# Computed values of bulk modulus and elastic constant C13, crystals of space group P-62m

This table holds the calculated bulk modulus and elastic constant C13 of 14 crystals of space group P-62m. The calculations were done in SevenNet at the SevenNet-l3i5 level. The mean atomic mass is taken from the formula of each crystal rather than from the calculations.

```
crystal	mean atomic mass (u)	bulk modulus (GPa)	C13 (GPa)
Sc6GaTe2	66.1	72.36	53.55
Mg4AsCl5	34.9	37.20	18.35
Ru2P	77.7	251.96	200.55
Zr6NiGe2	83.5	123.30	102.79
Zr3Al3PdIr2	93.9	154.14	146.25
Mg4AsBr5	57.2	31.27	17.14
ZrFeP	59.3	221.50	203.40
ZrHfFe2Si2	72.9	180.60	165.72
Na2OsSe4	78.9	28.57	21.33
Ti4P2C	37.9	153.40	115.18
Zr3Cu3PdSi2	69.7	124.94	115.17
K5AgSe3	60.0	20.00	3.27
La3TiO6	56.1	84.99	62.67
ZrHfMn2Si2	72.6	123.59	107.07
```

The highest bulk modulus in the table belongs to Ru2P, with 251.96 GPa, and the lowest to K5AgSe3, with 20.00 GPa. On the whole, a higher bulk modulus tends to come with a higher elastic constant C13. This does not hold for Mg4AsCl5 and Na2OsSe4. The bulk modulus of Mg4AsCl5 is higher (37.20 GPa against 28.57 GPa), but its elastic constant C13 of 18.35 GPa is lower than the 21.33 GPa of Na2OsSe4. The 3 crystals that contain phosphorus have a mean bulk modulus of 208.95 GPa, while the others average 89.18 GPa.